# Crystals that contain tin compared by bulk modulus, shear modulus and density

The rows hold 10 crystals that contain tin. Their bulk modulus, shear modulus and density are calculated values, obtained with PET-OMat-S in UPET. The mean atomic mass is not a calculated result. It follows from the formula.

| crystal | bulk modulus (GPa) | mean atomic mass (u) | shear modulus (GPa) | density (g/cm³) |
|---|---|---|---|---|
| Si5Sn (P3m1) | 74 | 43.2 | 47.5 | 3.2 |
| Sc2Al2Sn (P4/mbm) | 71 | 52.5 | 24.9 | 4.2 |
| Si6SnPb (R3m) | 65 | 61.8 | 36.6 | 4.2 |
| ZnSn3S4 (Pm-3m) | 56 | 68.7 | 25.9 | 4.9 |
| ZnCuAgSnSe4 (C2) | 50 | 83.9 | 18.6 | 5.5 |
| InCuSn2 (P-3m1) | 42 | 103.9 | 12.5 | 7.1 |
| In4CuAuSn4 (C2) | 48 | 119.5 | 13.1 | 7.9 |
| GaNi6SnP (P-6) | 157 | 63.5 | 49.1 | 8.4 |
| Co3Ag3Sn2 (Pmm2) | 85 | 92.2 | 23.4 | 9.4 |
| Co3NiAu2Sn2 (Fmmm) | 145 | 108.4 | 59.1 | 12.2 |

At the top for density stands Co3NiAu2Sn2, with 12.2 g/cm³. At the bottom stands Si5Sn, with 3.2 g/cm³. Mean atomic mass and density go together, as a rule. A higher mean atomic mass mostly comes with a higher density. ZnCuAgSnSe4 and GaNi6SnP go against this. ZnCuAgSnSe4 has the higher mean atomic mass (83.9 u against 63.5 u) but the lower density (5.5 g/cm³ against 8.4 g/cm³). The density of ZnCuAgSnSe4 is below that of GaNi6SnP, though ZnCuAgSnSe4 has the heavier atoms. Each atom of ZnCuAgSnSe4 takes 25.495 Å³, against 12.534 Å³. Since density is mean atomic mass divided by volume per atom, that is the whole reason.